The table below lists the longitudinal speed of sound and density of states near the Fermi level of 12 crystals of three elements, calculated with PBE in GPAW.

```
crystal                longitudinal speed of sound (km/s)  DOS within 0.2 eV of the Fermi level (states/eV per atom)
TiFeP (half-Heusler)                                6.754                                                        1.2
NbCoRu2 (P4/mmm)                                    6.280                                                        1.2
NbNiSi (half-Heusler)                               6.453                                                        1.0
VMoC2 (P4/mmm)                                      8.927                                                        0.6
Ga3SbS4 (I4/mmm)                                    4.393                                                        0.5
AlNiCu2 (P2/m)                                      5.403                                                        0.5
In2SbAs (P-4m2)                                     3.655                                                        0.4
Ta3MoC4 (Pm-3m)                                     6.891                                                        0.4
GaCuSi (half-Heusler)                               4.385                                                        0.3
TaNbP2 (Cm)                                         6.300                                                        0.2
Si4Ge3C (P-43m)                                     6.803                                                        0.1
SiGe2Sn (P-4m2)                                     4.833                                                        0.0
```

Across the table, the density of states near the Fermi level gave no clear indication of the longitudinal speed of sound. The longitudinal speed of sound ranged from 3.655 km/s for In2SbAs to 8.927 km/s for VMoC2. Taking only the 3 crystals that contain carbon gave a mean longitudinal speed of sound of 7.540 km/s. The other crystals averaged 5.384 km/s.